Below are the heat capacity at 300 K, longitudinal speed of sound and density of states near the Fermi level of 8 crystals of three elements. None of these numbers are measured. They come from PBEsol calculations done in VASP 6.6.1.

```
crystal                isobaric heat capacity at 300 K (J/(K·mol of atoms))  longitudinal speed of sound (km/s)  DOS within 0.2 eV of the Fermi level (states/eV per atom)
YInAg2 (Heusler)                                                       25.4                                 3.9                                                      0.344
ScCuAs2 (P4/nmm)                                                       24.3                                 5.3                                                      0.286
TiAl3N4 (Pm-3m)                                                        17.3                                11.0                                                      0.167
CaNi2P2 (I4/mmm)                                                       23.0                                 6.8                                                      0.425
MgNiSb (half-Heusler)                                                  24.1                                 5.0                                                      0.470
Na2AgSn (F-43m)                                                        26.0                                 3.3                                                      0.387
TaW2N3 (R32)                                                           20.4                                 6.5                                                      0.441
LuRh3B (Pm-3m)                                                         22.3                                 5.5                                                      0.653
```

The highest longitudinal speed of sound in the table belongs to TiAl3N4 (11.0 km/s), and the lowest to Na2AgSn (3.3 km/s). In most cases, a crystal whose longitudinal speed of sound is higher has a heat capacity at 300 K that is lower. The trend does not hold everywhere. ScCuAs2 has a higher longitudinal speed of sound than MgNiSb (5.3 km/s vs. 5.0 km/s), and still its heat capacity at 300 K (24.3 J/(K·mol of atoms)) is higher than that of MgNiSb (24.1 J/(K·mol of atoms)).